Crystals that contain carbon, Fermi velocity and density of states near the Fermi level

This table holds the calculated Fermi velocity and density of states near the Fermi level of 15 crystals that contain carbon. The calculations were done in SIESTA at the AM05 level. For the geometry, we used structures that had already been relaxed with PBE. The mean atomic mass is taken from the formula of each crystal rather than from the calculations.

| crystal | structure | mean Fermi velocity (×10⁵ m/s) | DOS within 0.2 eV of the Fermi level (states/eV per atom) | mean atomic mass (u) |
|---|---|---|---|---|
| CrRuCN | R3m | 1.673 | 0.807 | 44.77 |
| V2C | CdI2 type | 2.126 | 0.515 | 37.96 |
| NbVCN | P3m1 | 2.740 | 0.675 | 42.47 |
| Nb2C | CdI2 type | 2.971 | 0.468 | 65.94 |
| NbCrC2 | R-3m | 3.296 | 0.620 | 42.23 |
| NbSiC2 | R3m | 3.354 | 0.465 | 36.25 |
| CrMoCN | R3m | 3.473 | 0.407 | 43.49 |
| Ti2CN | P-3m1 | 3.690 | 0.438 | 30.44 |
| CrWCN | R3m | 3.875 | 0.275 | 65.46 |
| Ta2C | CdI2 type | 4.398 | 0.234 | 124.64 |
| VC | rock salt | 4.740 | 0.557 | 31.48 |
| ZrC | rock salt | 5.604 | 0.157 | 51.62 |
| NbWC2 | R-3m | 6.971 | 0.428 | 75.19 |
| NbC | rock salt | 8.089 | 0.368 | 52.46 |
| TaC | rock salt | 9.597 | 0.315 | 96.48 |

- In most cases, the crystal with the higher density of states near the Fermi level has the lower Fermi velocity.
- An exception: VC has a density of states near the Fermi level of 0.557 states/eV per atom and CrMoCN one of 0.407 states/eV per atom, so the density of states near the Fermi level of VC is higher. Even so, the Fermi velocity of VC (4.740 ×10⁵ m/s) is higher than that of CrMoCN (3.473 ×10⁵ m/s).
- NbWC2 and CrWCN form a further exception: NbWC2 has the higher density of states near the Fermi level of the two (0.428 states/eV per atom against 0.275 states/eV per atom), but its Fermi velocity is higher than that of CrWCN (6.971 ×10⁵ m/s against 3.875 ×10⁵ m/s).
- Looking at the density of states near the Fermi level column, the values range from 0.157 states/eV per atom for ZrC up to 0.807 states/eV per atom for CrRuCN.